The table lists the Drude plasma energy and basal-plane phonon-limited resistivity at 300 K of 14 crystals of space group I4/mmm, calculated with r2SCAN in the unnamed plane-wave code.

| crystal | Drude plasma energy (eV) | basal-plane phonon-limited resistivity at 300 K (μΩ cm) |
|---|---|---|
| CuPt3 | 5.02 | 21 |
| Pt3Re | 5.96 | 9 |
| NbRe2 | 7.81 | 14 |
| V2Sn | 3.89 | 24 |
| TiMo2 | 6.15 | 8 |
| Ag3Sn | 7.05 | 10 |
| Nb2W | 7.54 | 11 |
| Au | 9.14 | 3 |
| SrNi2Ge2 | 5.18 | 43 |
| VW2 | 6.94 | 5 |
| InCuPd2 | 7.05 | 5 |
| CaAg2Ge2 | 5.39 | 14 |
| PtRh3 | 8.92 | 6 |
| CuAg2 | 8.85 | 3 |

Where the Drude plasma energy is higher, the basal-plane phonon-limited resistivity at 300 K is usually lower, although the relation is not strict. NbRe2 and TiMo2 run against this trend. The Drude plasma energy of NbRe2 is higher (7.81 eV versus 6.15 eV), while its basal-plane phonon-limited resistivity at 300 K is higher (14 μΩ cm versus 8 μΩ cm).